**Results for crystals that contain tin: Young's modulus, effective electron mass, Poisson's ratio and Debye temperature**

This table records the Young's modulus, effective electron mass, Poisson's ratio and Debye temperature obtained for 10 crystals that contain tin. All values were calculated with PBEsol in the unnamed code.

```
crystal                Young's modulus (GPa)  electron mass (mₑ)  Poisson's ratio  elastic Debye temperature (K)
Ge2SnN4 (I-42d)                       181.22               0.150           0.2833                          486.8
SnO2 (Pbcn)                           213.09               0.173           0.3061                          497.5
BaCaSn2O6 (P4/mmm)                    221.50               0.194           0.2641                          519.1
SnO2 (I4_1/amd)                       135.53               0.217           0.3517                          401.7
BaSn2PbO6 (P4/mmm)                    227.41               0.226           0.2588                          458.8
ThPdSn (half-Heusler)                 117.55               0.227           0.3206                          239.4
GeSn3Se2S6 (P1)                        20.37               0.281           0.2587                          157.5
Si8SnC3 (Cm)                          211.20               0.291           0.2221                          667.4
Si3SnO8 (Immm)                        373.84               0.345           0.2559                          858.8
Zr2AuRhSn2 (R3m)                      157.92               0.970           0.3021                          305.7
```

A higher Young's modulus generally went together with a higher Debye temperature. Against this tendency, the Debye temperature of BaSn2PbO6 (458.8 K) was lower than that of Si8SnC3 (667.4 K), even though its Young's modulus was higher (227.41 GPa against 211.20 GPa). Si3SnO8 had the highest Young's modulus in the table (373.84 GPa), and GeSn3Se2S6 had the lowest Young's modulus (20.37 GPa). The 5 crystals that contain oxygen had a mean Young's modulus of 234.27 GPa, the others one of 137.65 GPa.